All values in the table below are results of calculations with LDA in GPAW. They give the effective hole mass, minimum direct gap and ionisation energy of 10 single layers. The structures used here are those obtained earlier by relaxation with r2SCAN+D3(BJ).

```
crystal,hole mass (mₑ),minimum direct gap (eV),ionisation energy (eV)
ZrHf4Se10,0.2,1.151,5.73
Zr2Se3S,0.2,0.473,5.90
GeAs,0.4,1.523,5.44
MoS2,0.4,1.703,6.16
BiSb5Te9,0.7,0.955,5.05
MgCl2,1.1,4.448,7.85
SiP2,1.8,1.460,5.64
BiBr3,2.6,3.004,7.07
YCl3,2.7,4.750,8.43
InS,4.2,1.769,6.41
```

A larger effective hole mass goes, as a rule, with a larger minimum direct gap. Of SiP2 and MoS2, it is SiP2 that has the larger effective hole mass (1.8 mₑ, against 0.4 mₑ for MoS2). Its minimum direct gap, however, is smaller: 1.460 eV against 1.703 eV. A further exception is InS, whose effective hole mass of 4.2 mₑ is larger than the 1.1 mₑ of MgCl2, while its minimum direct gap of 1.769 eV is smaller than that of MgCl2 (4.448 eV).